Mean nearest-neighbour distance, Poisson's ratio and formation energy of crystals that contain phosphorus

Below are mean nearest-neighbour distance, Poisson's ratio and formation energy of 10 crystals that contain phosphorus. None of the values is measured. They were computed in VASP with rev-vdW-DF2.

| crystal | structure | mean nearest-neighbour distance (Å) | Poisson's ratio | formation energy (eV/atom) |
|---|---|---|---|---|
| AlP | P-6m2 | 2.3011 | 0.4291 | −0.186 |
| GaP | P-6m2 | 2.2645 | 0.2685 | 0.041 |
| B4PN3 | P-6m2 | 1.5752 | 0.2634 | −0.312 |
| AlGaSbP | Pmm2 | 2.4791 | 0.2543 | −0.267 |
| AlSnPS | P3m1 | 2.4463 | 0.2392 | −0.444 |
| BP | P-6m2 | 1.8532 | 0.2306 | −0.015 |
| BiP5 | Cm | 2.3211 | 0.2271 | 0.093 |
| B3PN2 | R32 | 1.5339 | 0.2166 | −0.668 |
| SbP5 | Cm | 2.3071 | 0.1994 | 0.072 |
| AsP5 | Cm | 2.2757 | 0.1912 | 0.032 |

AlP has the highest Poisson's ratio in the table: 0.4291. AsP5 has the lowest: 0.1912. There is no clear pattern between the formation energy and the Poisson's ratio in this data.

The 3 crystals that contain aluminium have a mean Poisson's ratio of 0.3075. The others average 0.2281. The series BP 0.2306, AlP 0.4291, GaP 0.2685 changes one element, moving down its group. The Poisson's ratio rises at some steps and falls at others.